# Sheets that contain sulfur: layer spacing, effective electron mass and minimum direct gap

For 6 sheets that contain sulfur, the layer spacing, effective electron mass and minimum direct gap below were calculated with PBE+D3(BJ) using the unnamed code.

```
crystal           form  layer spacing (Å)  electron mass (mₑ)  minimum direct gap (eV)
InBi2SbTe4S2  3 layers             9.6628               0.136                      0.6
BiSbS2I2      2 layers             8.4291               0.306                      1.5
In6Se5S       2 layers             8.2859               0.163                      1.1
Ga2SeS        2 layers             7.7556               0.194                      1.8
NbReMoS6      3 layers             6.0393               0.823                      1.1
SnSeS         5 layers             5.9423               0.512                      0.9
```

Crystals with a larger layer spacing mostly have a smaller effective electron mass. BiSbS2I2 is an exception: its layer spacing is larger than that of In6Se5S (8.4291 Å against 8.2859 Å), yet its effective electron mass is larger (0.306 mₑ against 0.163 mₑ).